### Formation energy and mean nearest-neighbour distance for a set of crystals that contain gallium

We calculated the formation energy and mean nearest-neighbour distance for 15 crystals that contain gallium and collected the results in the table below. The method was MACE-MPA-0, and the program was MACE 0.3.16. The mean atomic mass depended only on the formula, so it was not part of the calculated results.

| crystal | formation energy (eV/atom) | mean nearest-neighbour distance (Å) | mean atomic mass (u) |
|---|---|---|---|
| Sc3AlGaBN6 (Cm) | -1.184 | 1.86 | 27.2 |
| AlGaCu2O4 (P-6m2) | -1.827 | 1.90 | 36.0 |
| Zn2Al3GaO8 (Cm) | -2.406 | 1.92 | 29.2 |
| Ga2O3 (Cmcm) | -1.751 | 1.97 | 37.5 |
| GaInO3 (Pnma) | -1.811 | 2.03 | 46.5 |
| Ga3AsN2 (P3m1) | -0.212 | 2.06 | 52.0 |
| GaIn3N4 (Cm) | -0.074 | 2.07 | 58.8 |
| Ga3InAsPN2 (Cm) | -0.164 | 2.13 | 57.2 |
| YScGa2N4 (R3m) | -0.844 | 2.21 | 41.2 |
| Sc2GaInCd2C4 (I-42m) | 0.720 | 2.34 | 54.7 |
| Ga3Ni2 (P-3m1) | -0.413 | 2.44 | 65.3 |
| GaAlAs2 (F-43m) | -0.421 | 2.48 | 61.6 |
| GaInS3 (R32) | -0.479 | 2.50 | 56.1 |
| Ga2GeTe (R3m) | -0.167 | 2.54 | 84.9 |
| GaTlTeSe (Fmmm) | -0.481 | 2.76 | 120.2 |

Next we compared the mean atomic mass with the mean nearest-neighbour distance. Crystals with a higher mean atomic mass mostly had a larger mean nearest-neighbour distance as well, though not in every case. The trend did not hold for every pair. GaIn3N4 had the higher mean atomic mass (58.8 u against 54.7 u), yet its mean nearest-neighbour distance (2.07 Å) was smaller than that of Sc2GaInCd2C4 (2.34 Å). A second case that broke the pattern involved Ga3AsN2 and YScGa2N4. For Ga3AsN2 we obtained a mean atomic mass of 52.0 u and a mean nearest-neighbour distance of 2.06 Å, and for YScGa2N4 a mean atomic mass of 41.2 u and a mean nearest-neighbour distance of 2.21 Å. So Ga3AsN2 had the higher mean atomic mass, but its mean nearest-neighbour distance was smaller. These results did not show whether each of the crystals can be made in practice, and some of them exist only on paper.